## Crystals that contain aluminium: elastic constant C44, density and Debye temperature

For 12 crystals that contain aluminium I give here the elastic constant C44, density and Debye temperature. The values come from my own calculations with PBEsol, run in SIESTA.

| crystal | structure | C44 (GPa) | density (g/cm³) | elastic Debye temperature (K) |
|---|---|---|---|---|
| AlIn3Bi2P2 | R3m | 15.5 | 5.86 | 185 |
| AlPS4 | I-4 | 30.1 | 2.36 | 324 |
| AlIn2P3 | I-4m2 | 46.8 | 4.03 | 342 |
| Al2Ru | antifluorite | 35.0 | 5.14 | 350 |
| Al3SbAsP | P3m1 | 32.1 | 3.50 | 370 |
| AlAs | zinc blende | 51.9 | 3.63 | 384 |
| AlGa2P3 | I-4m2 | 63.0 | 3.50 | 456 |
| TiAlCoCu | P4mm | 102.1 | 6.48 | 475 |
| AlP | R-3m | 32.2 | 2.27 | 511 |
| AlP | NiAs type | 46.5 | 3.00 | 540 |
| TiAl | P4/mmm | 124.9 | 3.91 | 563 |
| TiAlFeCo | F-43m | 146.0 | 6.63 | 668 |

Where one crystal has a higher Debye temperature than another, its elastic constant C44 is usually higher too. Compare AlP (R-3m) and AlIn2P3. Although the Debye temperature of AlP (R-3m) (511 K) is higher than that of AlIn2P3 (342 K), the elastic constant C44 of AlP (R-3m) (32.2 GPa) is lower than that of AlIn2P3 (46.8 GPa). I find the highest elastic constant C44 for TiAlFeCo and the lowest for AlIn3Bi2P2, at 146.0 GPa and 15.5 GPa respectively.